This page collects calculated band gaps for 7 crystals of space group I-4m2 that contain tellurium. The calculations used LAK in VASP. All calculations start from structures relaxed with PBE. The mean atomic mass follows directly from each formula.

| crystal | mean atomic mass (u) | band gap (eV) |
|---|---|---|
| Mg3Te2S | 60.03 | 2.879 |
| MgCd4TeS4 | 72.98 | 1.237 |
| Zn4BeTe5 | 90.85 | 2.212 |
| Cd5Te2SeS2 | 96.03 | 1.024 |
| Cd3Te2S | 104.08 | 1.130 |
| ScGeSbTe4 | 107.11 | 0.000 |
| GeSb2Te4 | 118.08 | 0.000 |

Where the band gap is larger, the mean atomic mass is usually lower. An example against the trend: Zn4BeTe5 has a band gap of 2.212 eV, MgCd4TeS4 one of 1.237 eV. The mean atomic mass of Zn4BeTe5 is 90.85 u, which is higher than 72.98 u for MgCd4TeS4.